**Table of surface energy and density of states near the Fermi level for films with (010) faces**

Listed below are 9 films with (010) faces. For each, the surface energy and density of states near the Fermi level were obtained by calculation with PBEsol in the unnamed plane-wave code.

| crystal | crystal structure | film | surface energy (J/m²) | DOS within 0.2 eV of the Fermi level (states/eV per atom) |
|---|---|---|---|---|
| AgAu3(010) | C2/m | 7.2 Å | 1.23 | 0.30 |
| Al3Cu2(010) | C2/m | 8.7 Å | 1.23 | 0.36 |
| Pt2SiGe(010) | Pmc2_1 | 18.0 Å | 1.93 | 0.37 |
| ZrTiNbN3(010) | Imm2 | 4.4 Å | 1.50 | 0.49 |
| TiNbO4(010) | Cmmm | 6.8 Å | 0.64 | 0.68 |
| TaW6(010) | Fmmm | 9.0 Å | 3.46 | 0.74 |
| NbW(010) | Cmmm | 11.3 Å | 2.93 | 0.79 |
| TaNb(010) | Cmmm | 4.6 Å | 2.47 | 1.36 |
| TiW(010) | Cmmm | 9.0 Å | 2.67 | 1.41 |

The surface energy ranges from 0.64 J/m² for TiNbO4(010) to 3.46 J/m² for TaW6(010). The density of states near the Fermi level and the surface energy tend to rise together across the table. An exception is TiNbO4(010) compared with Pt2SiGe(010). Although TiNbO4(010) has the higher density of states near the Fermi level, 0.68 states/eV per atom against 0.37 states/eV per atom, its surface energy of 0.64 J/m² is lower than the 1.93 J/m² of Pt2SiGe(010).